Minimum direct gaps of crystals of space group R3 that contain oxygen

I calculated the minimum direct gaps of 20 crystals of space group R3 that contain oxygen with mBJ in VASP, and the table below lists the results. Geometries: relaxed earlier with r2SCAN, then kept fixed for these calculations. I took the mean atomic mass from the formula, not from the calculations.

```
crystal     minimum direct gap (eV)  mean atomic mass (u)
Mg2SiGeO6                      6.92                  24.5
Li7TaO6                        6.11                  23.3
Li7SbO6                        5.82                  19.0
Sc2AlInO6                      5.77                  32.8
Y2AlGaO6                       5.64                  37.1
LuYScAlO6                      5.56                  43.2
LuScAlInO6                     5.42                  45.8
Sc2GaInO6                      5.22                  37.0
MgHfCdGeO6                     5.07                  48.4
La2LuInO6                      4.77                  66.4
CsZnAs3O6                      4.50                  47.2
LaLuScAlO6                     4.48                  48.2
La2LuAlO6                      4.41                  57.6
CsCdAs3O6                      4.28                  51.5
Li7BiO6                        3.71                  25.3
NaTi2BiO6                      3.48                  42.4
CsHgAs3O6                      3.04                  59.5
LiTa2AgO6                      2.85                  57.3
SrHfFe2O6                      2.49                  47.4
MgCdGePbO6                     1.68                  51.3
```

The mean atomic mass and the minimum direct gap tend to move in opposite directions in this table, although a few rows break the pattern. I note La2LuInO6 as an exception. Against SrHfFe2O6, it has the higher mean atomic mass (66.4 u against 47.4 u), while its minimum direct gap is larger (4.77 eV against 2.49 eV). CsCdAs3O6 and MgCdGePbO6 have nearly the same mean atomic mass (51.5 u and 51.3 u), but clearly different minimum direct gaps (4.28 eV and 1.68 eV).